## Data brief on point defects in crystals that contain selenium: distance to the site's neighbours and density of states near the Fermi level

Below are the distance to the site's neighbours and density of states near the Fermi level of 8 point defects in crystals that contain selenium, each calculated with PBE using Quantum ESPRESSO.

```
crystal     crystal structure                      defect  mean distance to neighbours (Å)  DOS within 0.4 eV of the Fermi level (states/eV per atom)
HgPt2Se3                P-3m1                      25% Sb                             3.01                                                      0.221
Cd2SeS                   R-3m   I-doped, cell of 28 atoms                             3.08                                                      0.077
SnTeSe                      –               25% As, sheet                             2.72                                                      0.427
InCuSeS                  P3m1  Pb-doped, cell of 36 atoms                             2.90                                                      0.185
LiSnTeSe                  R3m                      25% Br                             2.95                                                      0.356
Cu3SbSe4                I-42m  Si-doped, cell of 32 atoms                             2.36                                                      0.411
RhSe2                    Pa-3                    12.5% Sb                             2.60                                                      0.571
ZrPtTe2Se2                  –               25% Bi, sheet                             2.89                                                      0.294
```

For distance to the site's neighbours, the range runs from 2.36 Å for Si-doped Cu3SbSe4 up to 3.08 Å for I-doped Cd2SeS. Where the density of states near the Fermi level is higher, the distance to the site's neighbours is usually smaller. Compare HgPt2Se3 with 25% Sb with Pb-doped InCuSeS: HgPt2Se3 with 25% Sb has the higher density of states near the Fermi level (0.221 states/eV per atom versus 0.185 states/eV per atom), but a distance to the site's neighbours (3.01 Å) that is larger than that of Pb-doped InCuSeS (2.90 Å).